Table of shear modulus and minimum optical phonon frequency for crystals of space group Cm that contain sulfur

Listed below are the shear modulus and minimum optical phonon frequency of 10 crystals of space group Cm that contain sulfur, each computed at the SevenNet-0+D3(BJ) level with SevenNet 0.13.0.

\begin{tabular}{lrr}
\hline
crystal & shear modulus (GPa) & min. optical phonon at Γ (cm⁻¹) \\
\hline
Si4SN4O & 74.8 & 117.4 \\
Ge4SN4O & 46.5 & 96.2 \\
Hf3Se2S4 & 25.1 & 56.9 \\
W2MoSe3S3 & 22.7 & 60.6 \\
Zn5HgSe2S4 & 22.4 & 33.0 \\
ZrHf2Se4S2 & 21.2 & 54.4 \\
PtSn2SeS5 & 18.5 & 49.9 \\
Hf4SN4O & 15.8 & 64.4 \\
Bi3SbTe4S2 & 12.9 & 30.6 \\
In6Se5S & 10.6 & 23.4 \\
\hline
\end{tabular}

Crystals with a higher minimum optical phonon frequency generally had a higher shear modulus, although the trend was not strict. The trend was broken by Hf4SN4O and Zn5HgSe2S4: although the minimum optical phonon frequency was higher for Hf4SN4O (64.4 cm⁻¹) than for Zn5HgSe2S4 (33.0 cm⁻¹), the shear modulus of Hf4SN4O was lower, at 15.8 GPa against 22.4 GPa. The shear modulus ranged from 10.6 GPa for In6Se5S to 74.8 GPa for Si4SN4O. For the 3 crystals that contain oxygen, the shear modulus averaged 45.7 GPa. The other crystals averaged 19.1 GPa.